I used the unnamed code with PBEsol to calculate the maximum gap near the Fermi level, maximum shift of a host atom and outward shift of the neighbours of 13 point defects in crystals that contain aluminium, and the table lists the results.

```
crystal,crystal structure,defect,max. gap near the Fermi level (eV),max. shift of a host atom (Å),mean outward shift of neighbours (Å)
Al2O3,R-3,"Al vacancy (site 1 of 3), cell of 69 atoms",5.500,0.2,0.15
Al3GaO6,Cm,"Al vacancy (site 1 of 3), cell of 29 atoms",3.882,0.4,0.23
AlGaO3,R32,"Al vacancy, cell of 39 atoms",3.821,0.2,0.17
RbKAlAgF6,F-43m,"K vacancy, cell of 39 atoms",3.515,0.1,0.12
AlGa3O6,R3,"Ga vacancy (site 3 of 3), cell of 39 atoms",3.221,0.2,0.15
AlInO3,P6_3/mmc,"Al-on-In antisite, cell of 40 atoms",2.232,0.2,-0.18
Al3GaIn2N6,Cm,"N vacancy (next to 3 Al and 1 In), cell of 35 atoms",1.986,0.3,0.02
ScZnAlO4,R3m,"O vacancy (next to 1 Al and 3 Sc), −3% biaxial strain in the (0001) plane, cell of 27 atoms",1.887,0.1,-0.01
Al4Ga4As3P5,Cm,"As-on-P antisite (site 1 of 5), cell of 32 atoms",1.147,0.1,0.06
AlAs,wurtzite,"Al-on-As antisite, cell of 72 atoms",0.884,0.1,0.10
Al2In2AsP3,Cm,"P-on-Al antisite (next to 2 As and 2 P), +0.5% biaxial strain in the (001) plane, cell of 32 atoms",0.712,0.1,0.03
Al3Ga4As7,R3m,"Ga vacancy (site 3 of 4), cell of 55 atoms",0.464,0.4,-0.26
Al8SbAs7,C2,"Al-on-As antisite (site 1 of 4), cell of 32 atoms",0.319,0.3,0.07
```

The outward shift of the neighbours ranges from -0.26 Å for the Ga vacancy in Al3Ga4As7 to 0.23 Å for the Al vacancy in Al3GaO6. Crystals with a larger outward shift of the neighbours mostly have a larger maximum gap near the Fermi level as well. The tendency does not hold for the Al-on-As antisite in Al8SbAs7 and the Al-on-In antisite in AlInO3. The outward shift of the neighbours is 0.07 Å for the Al-on-As antisite in Al8SbAs7 and -0.18 Å for the Al-on-In antisite in AlInO3, so it is larger for the Al-on-As antisite in Al8SbAs7, whereas the maximum gap near the Fermi level of the Al-on-As antisite in Al8SbAs7 (0.319 eV) is smaller than that of the Al-on-In antisite in AlInO3 (2.232 eV). Crystals that contain indium, of which there are 3, average -0.04 Å in outward shift of the neighbours, while the others average 0.08 Å.